The table lists volume per atom and density for 9 crystals of space group Fm-3m, all calculated with PBE in VASP.

```json
[
  {"crystal": "CoSi3", "volume per atom (Å³)": 12.81, "density (g/cm³)": 4.64},
  {"crystal": "K3TaH6", "volume per atom (Å³)": 17.47, "density (g/cm³)": 2.89},
  {"crystal": "Mg8O7", "volume per atom (Å³)": 10.35, "density (g/cm³)": 3.28},
  {"crystal": "As3F", "volume per atom (Å³)": 16.49, "density (g/cm³)": 6.14},
  {"crystal": "Mn3Cr", "volume per atom (Å³)": 10.95, "density (g/cm³)": 8.22},
  {"crystal": "AlC3", "volume per atom (Å³)": 8.70, "density (g/cm³)": 3.01},
  {"crystal": "Bi3S", "volume per atom (Å³)": 27.49, "density (g/cm³)": 9.95},
  {"crystal": "K", "volume per atom (Å³)": 88.20, "density (g/cm³)": 0.74},
  {"crystal": "Mn3Si", "volume per atom (Å³)": 10.81, "density (g/cm³)": 7.41}
]
```

Of the crystals listed, K had the largest volume per atom, 88.20 Å³, and AlC3 the smallest volume per atom, 8.70 Å³. Across these crystals, the density showed no clear dependence on the volume per atom. The relation used was density = 1.6605 × (mean atomic mass in u) / (volume per atom in Å³), which gives g/cm³.